# The distance to the site's neighbours and change in volume per atom of point defects in crystals that contain carbon from calculation

For each of 18 point defects in crystals that contain carbon, we calculated the distance to the site's neighbours and change in volume per atom with r2SCAN, using the unnamed code, and the results are collected in the table below.

```
crystal      crystal structure                                           defect  mean distance to neighbours (Å)  change in volume (%)
Nb2C                 CdI2 type  11.1% N, −1% biaxial strain in the (0001) plane                             2.17                -0.200
Zr3NbC2N2                 R-3m                       Ta-doped, cell of 32 atoms                             2.25                -0.116
TaC                  rock salt                       Ca-doped, cell of 54 atoms                             2.33                 0.844
SiC                        R3m                                          4.76% S                             2.23                 2.347
Si2Ge9C                   P3m1                        P-doped, cell of 36 atoms                             2.39                -0.017
Ta6AlSiC4                P-6m2                        N-doped, cell of 48 atoms                             2.23                -0.116
C                      diamond                                          6.25% N                             1.61                 1.268
Ti3CN2                   P-3m1                                            25% B                             2.22                 3.097
NbW2Mo2C5                 P3m1                       Ti-doped, cell of 40 atoms                             2.22                 0.104
Zr5Ga2C3                  R-3m                       Ti-doped, cell of 30 atoms                             2.33                -1.264
Si4Ge3Sn4C5                 Pm                                            10% P                             2.35                 4.201
HfNbAlC                  P-3m1                        N-doped, cell of 32 atoms                             2.23                -0.808
Hf2CN                    P-3m1                       Ti-doped, cell of 36 atoms                             2.26                -0.876
TaMoCN                    P3m1                                            25% O                             2.30                 0.762
Zr3CN                      R3c                        F-doped, cell of 30 atoms                             2.40                 0.196
HfMoSi2C4                 P3m1                       Fe-doped, cell of 32 atoms                             1.86                -1.861
TiV7Al4C4                   Pm                                         14.3% Nb                             2.15                 3.055
Nb2CN                     R-3m                       Bi-doped, cell of 28 atoms                             2.38                 3.447
```

Si4Ge3Sn4C5 with 10% P stands out with the largest change in volume per atom in the table (4.201 %), while the smallest change in volume per atom belongs to Fe-doped HfMoSi2C4 (-1.861 %). We looked for a connection between change in volume per atom and distance to the site's neighbours in these data but found none that is clear. Averaged over the 3 crystals that contain hafnium, the change in volume per atom is -1.182 %. For the remaining crystals the average is 1.174 %.